This table holds calculated work function and surface energy for 8 films with (110) faces. The method is PBE, and the program is GPAW.

```
crystal        crystal structure    film  work function (eV)  surface energy (J/m²)
CoNiW2(110)                 Pmmm   4.3 Å                4.83                  2.461
Fe2NiRu(110)              P4/mmm   6.3 Å                4.85                  2.091
Al2PtIr(110)              P4/mmm   4.1 Å                4.91                  1.914
ScRu(110)              CsCl type  11.3 Å                4.04                  1.804
TiCoAuMo(110)               P4mm   6.7 Å                4.49                  1.788
YCu(110)               CsCl type   7.4 Å                3.22                  1.089
GePb(110)            zinc blende   6.8 Å                4.54                  0.466
In(110)                   I4/mmm  17.1 Å                3.79                  0.350
```

Crystals with a larger work function mostly have a higher surface energy as well. Al2PtIr(110) and CoNiW2(110) break the pattern. The work function of Al2PtIr(110) is larger (4.91 eV against 4.83 eV), but its surface energy is lower (1.914 J/m² against 2.461 J/m²).